Table of crystals of space group Fd-3m with their elastic constant C44, volume per atom and elastic constant C11

Here we compare 6 crystals of space group Fd-3m by their elastic constant C44, volume per atom and elastic constant C11. All values come from calculations with SevenNet-l3i5+D3(BJ) in SevenNet 0.13.0.

```
crystal  C44 (GPa)  volume per atom (Å³)  C11 (GPa)
Si3N4       329.43                 8.291      582.4
Sn3N4        98.48                13.359      239.6
Hf3N4        86.97                13.076      248.4
Bi2O3        23.95                17.434       63.1
As2O3        11.09                16.838       21.1
P2O3          5.68                17.190       11.1
```

- As a rule, the volume per atom is smaller where the elastic constant C11 is higher.
- The tendency does not hold for Bi2O3 and As2O3. Although Bi2O3 has a higher elastic constant C11 (63.1 GPa against 21.1 GPa), its volume per atom is larger than that of As2O3 (17.434 Å³ against 16.838 Å³).
- If we average over the 3 crystals that contain oxygen, we obtain a volume per atom of 17.154 Å³. The remaining crystals give 11.575 Å³.
- Of all entries, Bi2O3 has the largest volume per atom, at 17.434 Å³, and Si3N4 the smallest volume per atom, at 8.291 Å³.